For 17 crystals that contain silicon, the shear modulus and elastic constant C44 were calculated with the chgnet package at the CHGNet 0.3.0 level and are given in the table.

```
crystal        structure  shear modulus (GPa)  C44 (GPa)
SiO2              rutile                147.6      195.7
WSiO4            P-42_1m                 78.8       60.0
Ni3Si         Cu3Au type                 45.7       59.6
ZnSiN2              P3m1                 48.5       49.6
MoSi2             P6_222                 29.2       21.7
Mg2Si       antifluorite                  7.9        6.3
CoSi2           fluorite                 25.6       25.9
WSi2              P6_422                 23.1       12.0
SiGe           rock salt                 22.1       14.6
Fe3Si         Cu3Au type                 33.4       78.5
WSi3Pb3O12            R3                  7.9       17.6
NiSi              P4/mmm                 41.5       47.8
CsRbSiF6           F-43m                  5.2        5.0
OsSi               P2_13                 22.9       27.6
Si2Sn               P3m1                 17.4       10.4
Si2Ge               P3m1                 10.9        5.0
TiZn4SiO8          F-43m                 40.2       60.5
```

For most crystals in the table, a higher elastic constant C44 corresponds to a higher shear modulus. One exception is Fe3Si. Its elastic constant C44 is higher than that of ZnSiN2 (78.5 GPa against 49.6 GPa), but its shear modulus, 33.4 GPa, is lower than that of ZnSiN2, 48.5 GPa. The mean elastic constant C44 is 83.5 GPa for the 4 crystals that contain oxygen and 28.0 GPa for all other crystals in the table.